Calculated values: densities of states near the Fermi level of crystals of space group P-6m2

Below are 11 crystals of space group P-6m2 with their densities of states near the Fermi level. The values come from calculations with LDA, run in GPAW with local orbitals. All calculations start from structures relaxed with PBE+D3(BJ). Unlike the other values, the mean atomic mass follows directly from the formula.

```
crystal	mean atomic mass (u)	DOS within 0.2 eV of the Fermi level (states/eV per atom)
NbTeSe	99.83	1.047
WBiBr	157.57	0.845
WPBr	98.24	0.808
WSbBr	128.50	0.766
ReMoTe4	132.09	0.643
ReWS4	83.05	0.568
ReMoSe4	99.67	0.553
VSbSe4	81.43	0.535
NbMoSe4	84.12	0.466
VWSe2S2	76.14	0.411
TiWSe2S2	75.63	0.238
```

NbTeSe has the highest density of states near the Fermi level in the table, 1.047 states/eV per atom. TiWSe2S2 has the lowest density of states near the Fermi level, 0.238 states/eV per atom. Crystals with a higher density of states near the Fermi level mostly have a higher mean atomic mass too. NbTeSe and ReMoTe4 go against this. The density of states near the Fermi level of NbTeSe is higher, 1.047 states/eV per atom against 0.643 states/eV per atom. Yet its mean atomic mass is lower, 99.83 u against 132.09 u. Of these crystals, 3 contain sulfur. Their mean density of states near the Fermi level is 0.406 states/eV per atom, against 0.708 states/eV per atom for the others.